### The density of states near the Fermi level and mean nearest-neighbour distance of sheets that contain platinum

Calculations with PBE+D3(BJ) in GPAW give the density of states near the Fermi level and mean nearest-neighbour distance of 11 sheets that contain platinum, collected in the table.

| crystal | form | DOS within 0.2 eV of the Fermi level (states/eV per atom) | mean nearest-neighbour distance (Å) |
|---|---|---|---|
| TaPtSeS3 | single layer | 0.6 | 2.4325 |
| PtSeS | 5 layers | 0.2 | 2.4506 |
| Pt2TeS | 2 layers | 0.5 | 2.4667 |
| HfPtTe2S2 | 2 layers | 0.2 | 2.5298 |
| Pt2TeSe2S | 2 layers | 0.3 | 2.5324 |
| TiPtTe3S | 2 layers | 0.2 | 2.5452 |
| PtTeS | 2 layers | 0.7 | 2.5475 |
| PtBrCl | single layer | 2.1 | 2.5608 |
| PtTeSe | single layer | 0.3 | 2.5946 |
| PtTe | 2 layers | 0.5 | 2.6052 |
| TiPtTe2Se2 | 2 layers | 0.4 | 2.6122 |

Across these crystals, the mean nearest-neighbour distance does not follow the density of states near the Fermi level in any evident way. The 8 crystals that contain tellurium have a mean density of states near the Fermi level of 0.4 states/eV per atom, the others one of 1.0 states/eV per atom.